**The volume per atom and maximum zone-centre phonon frequency without LO shift of crystals of space group Cmmm from calculation**

Calculations with MACE-MPA-0 in MACE gave the volume per atom and maximum zone-centre phonon frequency without LO shift for 9 crystals of space group Cmmm, which are tabulated below.

```
crystal     volume per atom (Å³)  max. phonon at Γ, no LO shift (cm⁻¹)
LuSc2Al3O9                  9.78                                   861
Sc2Al3BiO9                 10.26                                   790
HfSi                       17.90                                   307
Co2Ni5Pt                   11.65                                   252
CaMgHfGe2                  20.89                                   238
Fe9NiSn2                   13.18                                   234
CuIr                       13.66                                   211
TaW                        16.99                                   180
Ba3Co                      48.65                                   110
```

The volume per atom ranged from 9.78 Å³ for LuSc2Al3O9 to 48.65 Å³ for Ba3Co. The maximum zone-centre phonon frequency without LO shift tended to fall as the volume per atom rose. Against this tendency, the volume per atom of HfSi (17.90 Å³) exceeded that of Fe9NiSn2 (13.18 Å³), while the maximum zone-centre phonon frequency without LO shift of HfSi, at 307 cm⁻¹, was higher than that of Fe9NiSn2, at 234 cm⁻¹. The trend was likewise not followed by CaMgHfGe2 relative to CuIr. The volume per atom was 20.89 Å³ for CaMgHfGe2 and 13.66 Å³ for CuIr, while the maximum zone-centre phonon frequency without LO shift was 238 cm⁻¹ for CaMgHfGe2 and 211 cm⁻¹ for CuIr, so a larger volume per atom was paired with a maximum zone-centre phonon frequency without LO shift that was higher.